This record gives calculated density of states near the Fermi level, change in volume per atom and distance to the site's neighbours for 18 chlorine-doped crystals. The calculations were run in the unnamed code with PBEsol.

| crystal | crystal structure | defect | DOS within 0.4 eV of the Fermi level (states/eV per atom) | change in volume (%) | mean distance to neighbours (Å) |
|---|---|---|---|---|---|
| Ni3P | I-4 | Cl-doped, cell of 32 atoms | 0.70 | 1.3 | 2.377 |
| BaRuO3 | P6_3/mmc | Cl-doped, cell of 30 atoms | 0.66 | 3.1 | 2.365 |
| Zr5Te4 | I4/m | Cl-doped, cell of 27 atoms | 0.62 | -1.5 | 2.775 |
| Ni3Se4 | C2/m | Cl-doped, cell of 28 atoms | 0.62 | 0.3 | 2.455 |
| Ti3Se4 | P6_3/m | Cl-doped, cell of 28 atoms | 0.58 | -0.5 | 2.531 |
| CsOs2O6 | Fd-3m | Cl-doped, cell of 36 atoms | 0.53 | 2.3 | 2.420 |
| TiWPC | R3m | Cl-doped, cell of 28 atoms | 0.47 | 1.0 | 2.665 |
| NbVIr2O8 | Pmmm | Cl-doped, cell of 24 atoms | 0.44 | 3.9 | 2.292 |
| WMoN2 | P3m1 | Cl-doped, cell of 32 atoms | 0.43 | 2.8 | 2.316 |
| TiNbS4 | Cmmm | Cl-doped, cell of 24 atoms | 0.42 | 0.9 | 2.687 |
| Cu3AsSe4 | I-42m | Cl-doped, cell of 32 atoms | 0.41 | -0.1 | 2.510 |
| HfTi2N3 | P-3m1 | Cl-doped, cell of 24 atoms | 0.40 | 4.9 | 2.406 |
| Nb5C2N3 | P-6m2 | Cl-doped, cell of 40 atoms | 0.34 | 1.7 | 2.366 |
| CdCu2SnTe2Se2 | Fmm2 | Cl-doped, cell of 32 atoms | 0.31 | -1.4 | 2.636 |
| Ba3TiTa2O9 | P-3m1 | Cl-doped, cell of 45 atoms | 0.25 | 2.6 | 2.385 |
| Cu2GeS3 | Imm2 | Cl-doped, cell of 30 atoms | 0.20 | 1.7 | 2.502 |
| Th3YP8 | Pm | Cl-doped, cell of 24 atoms | 0.18 | 1.0 | 3.021 |
| Cd2SO | Cmmm | Cl-doped, +0.5% biaxial strain in the (110) plane, cell of 32 atoms | 0.05 | 0.9 | 2.605 |

Of all entries, Cl-doped Ni3P had the highest density of states near the Fermi level (0.70 states/eV per atom) and Cl-doped Cd2SO the lowest (0.05 states/eV per atom). No clear relation between the density of states near the Fermi level and the distance to the site's neighbours was found in this table. Averaged over the 3 crystals that contain sulfur, the density of states near the Fermi level was 0.22 states/eV per atom. For the rest it was 0.46 states/eV per atom.